## Computed density and lattice parameter a of crystals of space group Fm-3m that contain boron

This data set holds 6 crystals of space group Fm-3m that contain boron with their density and lattice parameter a, all calculated with SevenNet-0 using SevenNet 0.13.0.

| crystal | density (g/cm³) | a (Å) |
|---|---|---|
| Zr2Co21B6 | 8.32 | 10.58 |
| Ta2Co21B6 | 9.55 | 10.50 |
| Hf2Co21B6 | 9.35 | 10.56 |
| GdB12 | 4.49 | 7.52 |
| Ti2Co21B6 | 8.10 | 10.47 |
| ThB12 | 5.46 | 7.61 |

Of all entries, Zr2Co21B6 had the largest lattice parameter a, at 10.58 Å, and GdB12 the smallest, at 7.52 Å. In most pairs of crystals, the one with the higher density also had the larger lattice parameter a. An example that did not follow was Ta2Co21B6 against Zr2Co21B6. The density was 9.55 g/cm³ for Ta2Co21B6 and 8.32 g/cm³ for Zr2Co21B6, yet the lattice parameter a of Ta2Co21B6 (10.50 Å) was smaller than that of Zr2Co21B6 (10.58 Å).